**Table of effective electron mass and band gap for crystals of three elements**

The table lists effective electron mass and band gap for 6 crystals of three elements, all calculated with PBEsol in CP2K 2026.2. Structures were relaxed beforehand with r2SCAN+D3(BJ).

```
crystal          electron mass (mₑ)  band gap (eV)
HfPt2S6 (P-31m)                 1.0            1.0
AlPSe4 (I222)                   0.7            1.2
W4Se5O3 (Cm)                    0.5            0.6
Hg2SO4 (P2/c)                   0.4            1.9
MgGeO3 (P4mm)                   0.2            1.4
Hg2TeO4 (P2/c)                  0.2            0.4
```

No clear relation between band gap and effective electron mass shows up in this table.